# Calculated densities for crystals of space group I4/mmm that contain antimony

Listed below are 6 crystals of space group I4/mmm that contain antimony with their densities, as calculated with PBEsol in the unnamed plane-wave code. The mean atomic mass came from the formula alone and needed no calculation.

| crystal | mean atomic mass (u) | density (g/cm³) |
|---|---|---|
| Ba4Sb2O | 115.5 | 5.49 |
| Ga3Sb | 82.7 | 6.67 |
| InSb | 118.3 | 6.96 |
| GaSb3 | 108.8 | 7.45 |
| Sb | 121.8 | 7.68 |
| PtSb2 | 146.2 | 10.98 |

The highest density was calculated for PtSb2, at 10.98 g/cm³, and the lowest density for Ba4Sb2O, at 5.49 g/cm³. The table showed a tendency for crystals of higher mean atomic mass to have a higher density. An exception was Ba4Sb2O: its mean atomic mass of 115.5 u was higher than the 82.7 u of Ga3Sb, yet its density, 5.49 g/cm³, was lower than that of Ga3Sb, 6.67 g/cm³. The lower density of Ba4Sb2O compared with Ga3Sb came from the larger volume per atom of Ba4Sb2O, 34.95 Å³ against 20.61 Å³. This outweighed its heavier atoms.